Calculations with PBEsol, run in Quantum ESPRESSO 7.5, provide the effective electron mass, electronic permittivity and transverse speed of sound of the 11 crystals that contain lead in the table below.

| crystal | structure | electron mass (mₑ) | electronic relative permittivity | transverse speed of sound (km/s) |
|---|---|---|---|---|
| Si4GePbN8 | F-43m | 0.199 | 6.738 | 5.0 |
| PbZrO3 | cubic perovskite | 0.266 | 6.934 | 3.2 |
| PbSb2O6 | P-31m | 0.403 | 4.572 | 2.6 |
| MgPbS2 | Pmmn | 0.266 | 9.636 | 2.4 |
| Ba3PbSe4 | Pm-3m | 0.185 | 7.880 | 2.0 |
| Sn3PbF8 | Pm-3m | 0.670 | 3.754 | 1.9 |
| Sr3PbTe4 | Pm-3m | 0.140 | 9.275 | 1.9 |
| BaPb3F8 | Pm-3m | 1.016 | 3.128 | 1.8 |
| SnPb3F8 | Pm-3m | 0.676 | 3.512 | 1.8 |
| Ba3PbTe4 | Pm-3m | 0.160 | 9.214 | 1.7 |
| PbIF | P4/nmm | 0.355 | 6.036 | 1.3 |

The data give no clear link between the electronic permittivity and the transverse speed of sound. The 4 crystals that contain fluorine have a mean transverse speed of sound of 1.7 km/s, the others a mean of 2.7 km/s. The transverse speed of sound ranges from 1.3 km/s for PbIF to 5.0 km/s for Si4GePbN8.